For 8 crystals of three elements, the table gives the minimum direct gaps as calculated with PBE0@PBE in GPAW. The geometries come from an earlier relaxation with PBEsol. The column of mean atomic mass is derived from the formula and is not a result of the calculations.

| crystal | mean atomic mass (u) | minimum direct gap (eV) |
|---|---|---|
| CaCN2 (R-3m) | 20.03 | 6.402 |
| Sr2MgH6 (P-3m1) | 22.84 | 4.859 |
| ZrSiO4 (I4_1/amd) | 30.55 | 7.975 |
| Na2CaSe2 (Ibam) | 48.80 | 3.660 |
| BaSrO2 (P4/mmm) | 64.24 | 4.476 |
| RbAgO (P4/nmm) | 69.78 | 2.713 |
| NaLaSe2 (R-3m) | 79.96 | 4.243 |
| RbInTe2 (I4/mcm) | 113.87 | 2.808 |

A larger minimum direct gap generally goes with a lower mean atomic mass. An exception: ZrSiO4, with a larger minimum direct gap than CaCN2 (7.975 eV against 6.402 eV), has a mean atomic mass of 30.55 u, which is higher than the 20.03 u of CaCN2. The minimum direct gap ranges from 2.713 eV for RbAgO to 7.975 eV for ZrSiO4.